### Results for crystals that contain indium: mean nearest-neighbour distance and elastic constant C11

Listed below are the mean nearest-neighbour distance and elastic constant C11 of 9 crystals that contain indium, each of them calculated at the PET-OMat-S level with UPET 0.3.1.

| crystal | mean nearest-neighbour distance (Å) | C11 (GPa) |
|---|---|---|
| Sc2InN3 (I4/mmm) | 2.24 | 365 |
| Sc7InN8 (R-3m) | 2.26 | 390 |
| AlGa2In3As6 (P3m1) | 2.55 | 93 |
| In2TlP3 (I-4m2) | 2.59 | 97 |
| Ga3In4Sb6As (R3m) | 2.72 | 72 |
| In2AuPd2 (P3m1) | 2.72 | 122 |
| In5Sb3As2 (I-4m2) | 2.77 | 74 |
| LiGd2ZnIn2 (P-6m2) | 2.96 | 97 |
| Mg3In (Cu3Au type) | 3.17 | 52 |

On the whole, crystals with a larger mean nearest-neighbour distance tend to have a lower elastic constant C11, although the tendency is not without exceptions. An exception can be seen in In2AuPd2 compared with AlGa2In3As6, since In2AuPd2 has a larger mean nearest-neighbour distance (2.72 Å as opposed to 2.55 Å) but a higher elastic constant C11 (122 GPa as opposed to 93 GPa).